For 11 crystals of space group P3m1, the effective hole mass and band gap come from calculations with PBEsol in FLEUR. The table collects them. The crystal structures were relaxed beforehand with another method, PBE. The formula alone gives the mean atomic mass. No calculation was needed for it.

| crystal | mean atomic mass (u) | hole mass (mₑ) | band gap (eV) |
|---|---|---|---|
| CdPbTe2 | 143.7 | 0.51 | 0.8 |
| NaBiTeSe | 109.6 | 0.31 | 1.2 |
| Zn2CdTe3 | 104.3 | 0.16 | 0.6 |
| ZnCdTeSe | 96.1 | 0.16 | 0.5 |
| Zn2CdHgS4 | 71.5 | 0.27 | 0.6 |
| SrCeO3 | 55.1 | 2.97 | 1.9 |
| Al3AsP2 | 36.3 | 0.30 | 1.3 |
| ScGaN2 | 35.7 | 2.35 | 2.0 |
| ZnBeS2 | 34.6 | 0.55 | 3.0 |
| ScBN2 | 20.9 | 1.09 | 2.0 |
| AlB3N4 | 14.4 | 0.95 | 3.4 |

In general, a larger effective hole mass goes with a larger band gap. An exception to the trend: SrCeO3 has a larger effective hole mass than ZnBeS2 (2.97 mₑ against 0.55 mₑ), but a smaller band gap (1.9 eV against 3.0 eV). Of the crystals in the table, 4 contain cadmium. They average 0.28 mₑ in effective hole mass. The remaining crystals average 1.22 mₑ.